Results for crystals of space group P4/nmm: formation energy, heat capacity at 300 K and elastic constant C11

The formation energy, heat capacity at 300 K and elastic constant C11 reported here for 9 crystals of space group P4/nmm are calculated values. They were obtained with UPET 0.3.1, using PET-OMAD-S.

| crystal | formation energy (eV/atom) | isobaric heat capacity at 300 K (J/(K·mol of atoms)) | C11 (GPa) |
|---|---|---|---|
| TiAg | -0.070 | 24.1 | 188 |
| LiBeSb | -0.246 | 22.7 | 109 |
| NaZnAs | -0.399 | 25.0 | 90 |
| NaZnP | -0.407 | 24.3 | 105 |
| TaSiAs | -0.589 | 22.7 | 242 |
| LiBeP | -0.599 | 20.4 | 159 |
| TaRuN | -0.732 | 20.7 | 511 |
| HfSnSe | -0.765 | 24.5 | 163 |
| KNaTe | -0.984 | 25.3 | 29 |

Where the heat capacity at 300 K is higher, the elastic constant C11 is mostly lower. An exception to this trend is TaSiAs: its heat capacity at 300 K is higher than that of LiBeP (22.7 J/(K·mol of atoms) vs 20.4 J/(K·mol of atoms)), yet its elastic constant C11 is higher (242 GPa vs 159 GPa). Another deviation is observed for HfSnSe and LiBeSb. The higher heat capacity at 300 K is obtained for HfSnSe (24.5 J/(K·mol of atoms), against 22.7 J/(K·mol of atoms) for LiBeSb), but the elastic constant C11 of HfSnSe, 163 GPa, is higher than the value of 109 GPa obtained for LiBeSb. A mean elastic constant C11 of 75 GPa is obtained for the 3 crystals that contain sodium, compared with 229 GPa for the rest. Of the crystals listed, TaRuN has the highest elastic constant C11 (511 GPa) and KNaTe the lowest elastic constant C11 (29 GPa).